Crystals that contain tungsten: density and mean nearest-neighbour distance

Calculations with PBEsol in VASP gave density and mean nearest-neighbour distance for 14 crystals that contain tungsten. The results are listed below. Unlike the other values, the mean atomic mass is fixed by the formula.

| crystal | structure | density (g/cm³) | mean nearest-neighbour distance (Å) | mean atomic mass (u) |
|---|---|---|---|---|
| TaW3 | R-3m | 18.4 | 2.770 | 183 |
| NbW3 | Fm-3m | 16.7 | 2.753 | 161 |
| Pt2Ir2WMo3 | Pmm2 | 17.6 | 2.721 | 156 |
| WMo4 | R-3m | 11.9 | 2.681 | 114 |
| NbW2Si5Sn | Cm | 9.0 | 2.626 | 80 |
| NbVW2Si5 | Cm | 8.7 | 2.616 | 72 |
| W3Si4Ge2 | Fmm2 | 10.7 | 2.604 | 90 |
| CaMgW2S8 | I-4 | 4.3 | 2.294 | 57 |
| Hf2WMo2C5 | R-3m | 12.0 | 2.204 | 79 |
| HfTaWN3 | Imm2 | 15.2 | 2.155 | 98 |
| WMo3O8 | R-3 | 8.1 | 2.008 | 50 |
| WN | zinc blende | 13.3 | 2.004 | 99 |
| BaW6O18 | P6mm | 7.0 | 1.943 | 61 |
| HfTiVWO8 | Pm | 4.6 | 1.873 | 49 |

The mean nearest-neighbour distance is largest for TaW3 (2.770 Å) and smallest for HfTiVWO8 (1.873 Å). A higher mean atomic mass mostly goes with a larger mean nearest-neighbour distance. WN and NbVW2Si5 break the trend. The mean atomic mass is higher for WN (99 u) than for NbVW2Si5 (72 u). The mean nearest-neighbour distance is smaller for WN (2.004 Å) than for NbVW2Si5 (2.616 Å).